**Effective electron mass and minimum direct gap, computed for crystals that contain germanium**

We calculated effective electron mass and minimum direct gap for 12 crystals that contain germanium with PBEsol, using GPAW 26.7.0, and put the results in the table below. The mean atomic mass is fixed by the formula alone and isn't an output of the calculations.

| crystal | structure | mean atomic mass (u) | electron mass (mₑ) | minimum direct gap (eV) |
|---|---|---|---|---|
| Ba6SiGeO10 | I-42m | 60.26 | 0.492 | 3.103 |
| Ge2OF2 | P4_2/nmc | 39.85 | 1.157 | 2.695 |
| Hf2Zn2GeO8 | C2/m | 52.95 | 0.380 | 2.675 |
| Si6Ge3Sn3N16 | P1 | 34.52 | 0.333 | 2.587 |
| MgGe2SnN4 | Cm | 43.04 | 0.580 | 1.447 |
| Si2GePbO8 | C2/m | 38.67 | 0.252 | 1.332 |
| K3LiGe4 | Pnma | 51.84 | 0.378 | 1.128 |
| SiGe2Sn3N8 | C2/m | 45.82 | 0.154 | 1.080 |
| ZnGeN2 | R-3m | 41.51 | 0.425 | 1.030 |
| Si9Ge | Cm | 32.54 | 0.257 | 0.818 |
| Cs2GeSnCl6 | P4/m | 66.99 | 0.135 | 0.479 |
| Cs2Ge2Br3Cl3 | P4mm | 75.71 | 0.117 | 0.458 |

There's a general trend here: the larger the effective electron mass, the larger the minimum direct gap, more or less. ZnGeN2 and Si6Ge3Sn3N16 don't follow the trend. The effective electron mass of ZnGeN2 is 0.425 mₑ, that of Si6Ge3Sn3N16 0.333 mₑ, yet ZnGeN2 has the smaller minimum direct gap: 1.030 eV against 2.587 eV. There's a further exception with Hf2Zn2GeO8 and MgGe2SnN4. The effective electron mass of MgGe2SnN4 (0.580 mₑ) is larger than that of Hf2Zn2GeO8 (0.380 mₑ), and yet the minimum direct gap of MgGe2SnN4, 1.447 eV, is smaller than that of Hf2Zn2GeO8, 2.675 eV. With effective electron mass at 0.380 mₑ and 0.378 mₑ, Hf2Zn2GeO8 and K3LiGe4 are practically twins there, but not in minimum direct gap, where they have 2.675 eV and 1.128 eV. The largest effective electron mass in the table belongs to Ge2OF2, at 1.157 mₑ, and the smallest to Cs2Ge2Br3Cl3, at 0.117 mₑ.